### Calculated Grüneisen parameter, elastic constant C11, isotopically pure lattice thermal conductivity at 300 K and linear thermal expansion coefficient at 300 K for crystals of three elements

Listed below are the Grüneisen parameter, elastic constant C11, isotopically pure lattice thermal conductivity at 300 K and linear thermal expansion coefficient at 300 K of 8 crystals of three elements. All values were calculated with PET-OMAD-S using UPET 0.3.1.

```
crystal                Grüneisen parameter at 300 K  C11 (GPa)  lattice thermal conductivity at 300 K, single isotopes (W/(m K))  linear thermal expansion at 300 K (×10⁻⁶/K)
ZnCdO2 (P3m1)                                  0.34        146                                                               4.4                                          2.5
HfNiSn (half-Heusler)                          1.46        235                                                              15.0                                          8.4
GaInN2 (P-4m2)                                 0.86        268                                                              86.7                                          4.4
InB3N4 (P-43m)                                 1.38        440                                                              16.6                                          4.9
BaTiO3 (R3m)                                   1.04        253                                                               6.9                                          8.1
GaAgO2 (P6_3/mmc)                              1.32        233                                                              20.1                                          8.5
TiCoSb (half-Heusler)                          1.66        266                                                              18.8                                          8.7
In4AsP3 (P-43m)                                0.59         87                                                              40.0                                          4.6
```

A linear thermal expansion coefficient at 300 K of 8.7 ×10⁻⁶/K is calculated for TiCoSb, the largest value in the table. The smallest, 2.5 ×10⁻⁶/K, belongs to ZnCdO2. Crystals with a larger linear thermal expansion coefficient at 300 K tend to have a larger Grüneisen parameter as well. This does not hold for BaTiO3 and InB3N4. The linear thermal expansion coefficient at 300 K of BaTiO3 is larger, 8.1 ×10⁻⁶/K against 4.9 ×10⁻⁶/K, while its Grüneisen parameter is smaller, 1.04 against 1.38. A mean linear thermal expansion coefficient at 300 K of 4.6 ×10⁻⁶/K is found for the 3 crystals that contain indium, compared with 7.2 ×10⁻⁶/K for the rest.